Each of the 9 crystals of two elements below is given with its density of states near the Fermi level, density, mean nearest-neighbour distance and Fermi velocity. These were calculated with LAK in VASP.

| crystal | structure | DOS within 0.2 eV of the Fermi level (states/eV per atom) | density (g/cm³) | mean nearest-neighbour distance (Å) | mean Fermi velocity (×10⁵ m/s) |
|---|---|---|---|---|---|
| MgAg | CsCl type | 0.28 | 5.8 | 2.9149 | 13.21 |
| HfAl3 | I4/mmm | 0.29 | 6.2 | 2.7893 | 7.18 |
| CdTe | rock salt | 0.31 | 6.6 | 3.1128 | 4.73 |
| TaB2 | P6/mmm | 0.34 | 12.0 | 2.0108 | 8.85 |
| TaSi | Cmmm | 0.38 | 10.9 | 2.6000 | 8.88 |
| TaW2 | Fmmm | 0.47 | 17.9 | 2.7434 | 6.93 |
| ThRh | Cmcm | 0.57 | 11.4 | 2.9082 | 5.97 |
| HfIr3 | Cu3Au type | 0.67 | 20.0 | 2.8097 | 4.80 |
| Cr2Ga | I4/mmm | 0.74 | 7.5 | 2.4750 | 3.19 |

At 13.21 ×10⁵ m/s, the Fermi velocity of MgAg is the highest here. The Fermi velocity of Cr2Ga, 3.19 ×10⁵ m/s, is the lowest. Where the Fermi velocity is higher, the density of states near the Fermi level is mostly lower. One exception is TaW2 against CdTe. TaW2 has the higher Fermi velocity (6.93 ×10⁵ m/s against 4.73 ×10⁵ m/s), but its density of states near the Fermi level is higher: 0.47 states/eV per atom against 0.31 states/eV per atom. Compare CdTe and HfIr3. Their Fermi velocity is almost equal (4.73 ×10⁵ m/s and 4.80 ×10⁵ m/s), but their density of states near the Fermi level is not (0.31 states/eV per atom and 0.67 states/eV per atom).